## Band gap and volume per atom of crystals of space group I-42d

For 9 crystals of space group I-42d, the table gives the band gap and volume per atom as obtained from LDA calculations carried out with CP2K. Unlike the other columns, the mean atomic mass needs no calculation. It is fixed by the formula alone.

| crystal | band gap (eV) | mean atomic mass (u) | volume per atom (Å³) |
|---|---|---|---|
| Ge2SiN4 | 3.087 | 33 | 10.38 |
| CdCN2 | 2.529 | 38 | 15.95 |
| AgPN2 | 2.132 | 42 | 10.66 |
| SnS2 | 1.636 | 61 | 25.03 |
| Zn2SeS | 1.600 | 60 | 20.20 |
| AlInP2 | 1.559 | 51 | 22.23 |
| GaBAs2 | 0.818 | 58 | 17.19 |
| GaAgTe2 | 0.248 | 108 | 29.39 |
| InAgSe2 | 0.000 | 95 | 26.68 |

The largest band gap in the table belongs to Ge2SiN4 (3.087 eV), the smallest to InAgSe2 (0.000 eV). As a rule, though not always, a crystal with a higher mean atomic mass has a smaller band gap. SnS2 and AlInP2 show that the rule can fail. The mean atomic mass is higher for SnS2 (61 u) than for AlInP2 (51 u), whereas the band gap is larger for SnS2 (1.636 eV) than for AlInP2 (1.559 eV).

LDA usually gives volumes slightly smaller than measured ones, and so densities that are slightly too high.